**Crystals of space group P-3m1 and their density and volume per atom**

The table that follows gathers 9 crystals of space group P-3m1 together with their density and volume per atom. The values are not measured but calculated, with vdW-DF-C09 as implemented in SIESTA.

```
crystal,density (g/cm³),volume per atom (Å³)
GeSnTe4,6.6,29.6
ZrSnTe4,6.5,30.7
Ga2Ge2Te5,6.3,26.8
GaSbI,6.0,29.4
Sb2Se3,5.8,27.7
Ti2Se3S,5.0,20.2
Ga2Ge2S5,4.3,19.1
Sc2GeSb2S7,4.0,22.0
Sc2Ge2S5,3.6,20.5
```

By and large, density and volume per atom move in the same direction in this table. Consider Ti2Se3S and Sc2GeSb2S7. The density is 5.0 g/cm³ for Ti2Se3S and 4.0 g/cm³ for Sc2GeSb2S7, so Ti2Se3S has the higher density. Its volume per atom, however, is smaller: 20.2 Å³, as against 22.0 Å³. Dividing the mean atomic mass, in u, by the volume per atom, in Å³, and multiplying by 1.6605 yields the density in g/cm³.